Below are 10 crystals of space group P-62m with their degree of spin polarisation near the Fermi level, volume per atom and maximum atomic spin moment. All values were calculated in VASP 6.6.1 at the PBEsol level.

```
crystal      degree of spin polarisation (%)  volume per atom (Å³)  max. spin moment of an atom (μB)
Co2Si                                  45.98                 10.88                              1.03
VO                                     23.14                  9.48                              0.86
CrNiSb                                 11.05                 15.49                              3.08
NbCrPb                                 14.89                 18.01                              2.45
Y3CoO6                                 88.91                 16.48                              2.41
Zr3Co3SiGe2                             4.48                 14.78                              0.23
Li6FePb2                               65.41                 18.62                              2.77
Y3CrO6                                 98.82                 16.61                              2.63
FeNiAs                                 60.89                 11.92                              1.53
GdAgGe                                  3.75                 20.33                              6.81
```

Range of volume per atom: from 9.48 Å³ for VO up to 20.33 Å³ for GdAgGe. There is a general tendency here for a larger volume per atom to go with a larger maximum atomic spin moment. NbCrPb goes against this: its volume per atom is larger than that of CrNiSb (18.01 Å³ against 15.49 Å³), yet its maximum atomic spin moment of 2.45 μB is smaller than the 3.08 μB of CrNiSb.